**Calculated ionisation energy and minimum direct gap for films with (100) faces**

All 14 films with (100) faces in the table were calculated in GPAW with WC, and the ionisation energy and minimum direct gap given are the resulting values. Structures were not relaxed in these runs but taken from a prior relaxation with PBEsol.

```
crystal        crystal structure                     film  ionisation energy (eV)  minimum direct gap (eV)
Bi2Se3(100)                 Pnma                    5.8 Å                     5.4                      1.2
AlIn2Sb3(100)              I-4m2                    9.1 Å                     4.5                      0.9
SiGeN2O(100)                P2_1                    9.6 Å                     6.7                      3.1
Hf5Se2O8(100)                  –  12 Å, Se at the surface                     5.3                      0.3
ZnO(100)                P4_2/mnm                   11.1 Å                     5.7                      1.0
GaPO4(100)                   I-4                    4.9 Å                     8.2                      3.1
Ga2O3(100)                  C2/m                   17.9 Å                     7.2                      2.1
PbCl2(100)                  Pnma                    7.5 Å                     5.4                      2.8
HfO2(100)                      –   12 Å, O at the surface                     7.8                      3.9
Li2GeO3(100)              Cmc2_1                    4.8 Å                     5.9                      3.8
Si2Sn(100)              I4_1/amd          6.1 Å, H-capped                     4.5                      0.8
Al2GaP3(100)                Imm2                    5.8 Å                     5.6                      0.6
Hf5S2O8(100)                   –   12 Å, S at the surface                     6.6                      1.5
SiSn(100)                   Ama2          8.4 Å, H-capped                     4.5                      1.1
```

Crystals with a higher ionisation energy mostly show a larger minimum direct gap as well, with some exceptions. This does not hold for Al2GaP3(100) and SiSn(100). The ionisation energy of Al2GaP3(100) is higher (5.6 eV against 4.5 eV), but its minimum direct gap of 0.6 eV is smaller than the 1.1 eV of SiSn(100). Of the crystals in the table, 8 contain oxygen. Their mean ionisation energy is 6.7 eV, while that of the others is 5.0 eV.